Calculated surface energy and density of states near the Fermi level for films that contain lead

The table below gives the surface energy and density of states near the Fermi level of 9 films that contain lead, as calculated with PBEsol in GPAW.

| crystal | crystal structure | film | surface energy (J/m²) | DOS within 0.2 eV of the Fermi level (states/eV per atom) |
|---|---|---|---|---|
| PtPb4(100) | P4/nbm | 6.7 Å | 0.391 | 0.35 |
| RhPbBi(010) | Ima2 | 6.7 Å | 0.475 | 0.43 |
| GeSnPb3C3(11-20) | P3m1 | 5.9 Å | 0.247 | 0.38 |
| LiPb(110) | CsCl type | 5.0 Å | 0.519 | 0.58 |
| Sc3Pb(100) | I4/mmm | 6.5 Å | 1.249 | 1.75 |
| SiGePbC(11-20) | R3m | 5.7 Å | 1.075 | 0.55 |
| FeRu2Pb(110) | Heusler | 6.6 Å | 1.649 | 1.20 |
| Lu2Pd2Pb(100) | P4/mbm | 3.8 Å | 1.363 | 0.64 |
| SrPb(010) | Cmcm | 18.3 Å | 0.362 | 0.42 |

Where the surface energy is higher, the density of states near the Fermi level is mostly higher too. This does not hold for PtPb4(100) and GeSnPb3C3(11-20). The surface energy of PtPb4(100) is higher (0.391 J/m² against 0.247 J/m²), but its density of states near the Fermi level is lower, at 0.35 states/eV per atom against 0.38 states/eV per atom. The density of states near the Fermi level ranges from 0.35 states/eV per atom for PtPb4(100) to 1.75 states/eV per atom for Sc3Pb(100).